# Table of minimum direct gaps for crystals that contain aluminium

Here you find calculated minimum direct gaps for 12 crystals that contain aluminium. The method is WC, and the program is SIESTA. The crystal structures were relaxed beforehand with another method, PBE. The mean atomic mass is taken from the formula. It is not a result of the calculations.

```
crystal    structure  minimum direct gap (eV)  mean atomic mass (u)
Al2Ga3Sb5      I-4m2                     0.22                    87
GaAlSb2          R3m                     0.16                    85
AlBi3O6           R3                     2.46                    75
AlGa2P3         P3m1                     1.78                    43
LaAlO3        I4/mcm                     3.57                    43
Al2Ga3P5       I-4m2                     1.44                    42
Al3BiO6           R3                     2.70                    39
Al2GaAsN2       P2_1                     2.01                    38
YAlO3           R-3c                     5.03                    33
AlGaO3           R-3                     3.79                    29
AlF3            R-3c                     7.47                    21
Al2O3           C2/m                     4.57                    20
```

Compare the mean atomic mass and minimum direct gap columns. Mostly, where the mean atomic mass is higher, the minimum direct gap is smaller. Take AlBi3O6 and Al2Ga3P5. The mean atomic mass of AlBi3O6 is higher (75 u vs. 42 u), but its minimum direct gap is larger (2.46 eV vs. 1.44 eV). This goes against the trend. Of all crystals in the table, AlF3 has the largest minimum direct gap (7.47 eV). GaAlSb2 has the smallest minimum direct gap (0.16 eV). Take the 6 crystals that contain gallium. On average, their minimum direct gap is 1.57 eV. The other crystals average 4.30 eV.